**Table of Poisson's ratio, elastic constant C33 and elastic constant C13 for crystals of space group R-3**

The table below lists Poisson's ratio, elastic constant C33 and elastic constant C13 for 16 crystals of space group R-3. All values were calculated with PBEsol in the unnamed plane-wave code.

| crystal | Poisson's ratio | C33 (GPa) | C13 (GPa) |
|---|---|---|---|
| MnCoF6 | 0.078 | 98.44 | 26.67 |
| Li2TaNbO6 | 0.224 | 283.24 | 102.13 |
| Al2O3 | 0.228 | 338.55 | 74.67 |
| CoPtCl6 | 0.234 | 89.71 | 32.79 |
| MgHfF6 | 0.235 | 91.02 | 45.29 |
| Al3GaO6 | 0.245 | 323.91 | 77.10 |
| Li2NbBiO6 | 0.247 | 207.19 | 93.00 |
| NbGaF6 | 0.274 | 5.16 | 1.82 |
| MgTiO3 | 0.280 | 267.10 | 90.54 |
| MgHfO3 | 0.286 | 230.35 | 82.00 |
| MgMnC2O6 | 0.290 | 133.81 | 67.88 |
| La2ZrPbO6 | 0.296 | 116.11 | 42.82 |
| La2HfPbO6 | 0.297 | 119.29 | 43.27 |
| ScGaO3 | 0.320 | 291.23 | 126.48 |
| Ta6Nb | 0.355 | 299.08 | 158.01 |
| CdPbO3 | 0.362 | 139.76 | 85.97 |

Crystals with a higher elastic constant C13 mostly have a higher elastic constant C33 as well. It is a tendency, not a strict rule. Compare Li2NbBiO6 with Al2O3. Li2NbBiO6 has the higher elastic constant C13 of the two, 93.00 GPa against 74.67 GPa. Its elastic constant C33 is still lower, 207.19 GPa against 338.55 GPa.

The 3 crystals that contain fluorine have a mean elastic constant C13 of 24.59 GPa. The others average 82.82 GPa. The elastic constant C13 ranges from 1.82 GPa for NbGaF6 to 158.01 GPa for Ta6Nb. One limit applies to the whole list. The calculations do not show whether the crystals can be made, and some are only on paper.